This brief covers 10 crystals of space group P6_3/mmc. Their density, mean nearest-neighbour distance and formation energy, as listed in the table, were calculated with PET-OMat-S in UPET 0.3.1.

```
crystal   density (g/cm³)  mean nearest-neighbour distance (Å)  formation energy (eV/atom)
Hf3Al3C5              8.5                               2.1334                       -0.64
CaCuP                 4.0                               2.5692                       -0.88
HfP                   9.6                               2.5916                       -1.31
Cr2AlC                5.3                               2.1372                       -0.22
NiMoP2                6.6                               2.3470                       -0.57
CaH2                  2.1                               2.3218                       -0.53
ZrIr3                17.5                               2.7778                       -0.70
V3Ge                  6.8                               2.5767                       -0.21
GaRu3                11.0                               2.6763                        0.09
Au2Ge                14.0                               2.7733                        0.07
```

Of all entries, the density is highest for ZrIr3, at 17.5 g/cm³, and lowest for CaH2, at 2.1 g/cm³. The table shows a tendency for mean nearest-neighbour distance and density to increase together: where the mean nearest-neighbour distance is larger, the density is mostly higher. The tendency does not hold for CaCuP and Hf3Al3C5. Although CaCuP has a larger mean nearest-neighbour distance (2.5692 Å, against 2.1334 Å for Hf3Al3C5), its density of 4.0 g/cm³ is lower than the 8.5 g/cm³ of Hf3Al3C5.